Crystals of space group P1 and their minimum direct gap and formation energy

For 10 crystals of space group P1, the minimum direct gap and formation energy were calculated with PBE, using CP2K. The results are given in the following table.

```
crystal         minimum direct gap (eV)  formation energy (eV/atom)
ZrHf3O8                             4.3                       -3.57
CsSrI3                              3.9                       -1.81
Zr3HfO8                             3.7                       -3.48
Li2Al2SiGe3O12                      3.7                       -2.19
Li2Ga2SiGe3O12                      3.1                       -1.88
ScAl5WO12                           3.1                       -2.83
Li2In2SiGe3O12                      2.8                       -1.83
GeSnSb4S8                           1.3                       -0.20
PtSi3P2                             1.2                       -0.43
GeSnTeSe                            0.2                       -0.25
```

The formation energy was highest for GeSnSb4S8, at -0.20 eV/atom, and lowest for ZrHf3O8, at -3.57 eV/atom. A tendency was apparent for the formation energy to be lower in crystals whose minimum direct gap was larger. This did not hold for CsSrI3 and ScAl5WO12. The minimum direct gap of CsSrI3, 3.9 eV, exceeded that of ScAl5WO12, 3.1 eV, but the formation energy of CsSrI3 was higher, at -1.81 eV/atom against -2.83 eV/atom. For the rest of the table the mean formation energy was -0.67 eV/atom, whereas for the 6 crystals that contain oxygen it was -2.63 eV/atom.